## Results for films with (100) faces that contain silicon: mean nearest-neighbour distance, surface energy and work function

This table holds the calculated mean nearest-neighbour distance, surface energy and work function of 8 films with (100) faces that contain silicon. The calculations were done in VASP at the PBEsol level.

```
crystal       crystal structure    film  mean nearest-neighbour distance (Å)  surface energy (J/m²)  work function (eV)
LaYSi(100)               I4/mmm   6.7 Å                                3.003                    1.1                3.13
CaSi(100)                  Cmcm  11.2 Å                                2.726                    1.1                3.54
TiTaSi4(100)               C2/m   6.8 Å                                2.549                    1.7                4.42
GdNiSi(100)              P4/nmm  10.1 Å                                2.463                    1.5                3.29
Pd2SiGe(100)               P2_1   4.9 Å                                2.459                    0.8                4.62
TiMoSi2(100)             Pmn2_1   7.9 Å                                2.431                    2.2                4.36
PdIrSi2(100)             Pmn2_1   3.5 Å                                2.353                    1.7                4.66
Si3GeC2(100)              I-4m2   8.2 Å                                1.951                    1.3                4.53
```

Crystals with a larger work function mostly have a smaller mean nearest-neighbour distance. This does not hold for CaSi(100) and GdNiSi(100). The work function of CaSi(100) is larger (3.54 eV against 3.29 eV), but its mean nearest-neighbour distance of 2.726 Å is larger than the 2.463 Å of GdNiSi(100). Of all crystals here, LaYSi(100) comes out with the smallest work function, 3.13 eV. At the other end is PdIrSi2(100), with 4.66 eV.